Below, 10 sheets that contain arsenic with their band gap and mean nearest-neighbour distance, each value calculated at the r2SCAN+D3(BJ) level in the unnamed code.

```
crystal                       form  band gap (eV)  mean nearest-neighbour distance (Å)
As2Te3                single layer            0.7                                2.694
Ge3As2P               single layer            1.9                                2.388
As2Se3                    2 layers            1.8                                2.400
GeAsSe                single layer            2.3                                2.389
Ga2AsI                    2 layers            0.0                                2.526
Hg3AsSe3SI                3 layers            1.0                                2.510
Sn2AsPCl2             single layer            2.0                                2.403
ScAsTeSe2             single layer            0.5                                2.731
AsSe2                 single layer            2.0                                2.370
As2Te2S     turned 180°, Te over S            1.0                                2.752
```

Mean nearest-neighbour distance and band gap run against each other here: a larger mean nearest-neighbour distance mostly comes with a smaller band gap. As2Te2S and Ga2AsI do not fit the tendency. The mean nearest-neighbour distance of As2Te2S is larger (2.752 Å against 2.526 Å), while its band gap is larger (1.0 eV against 0.0 eV).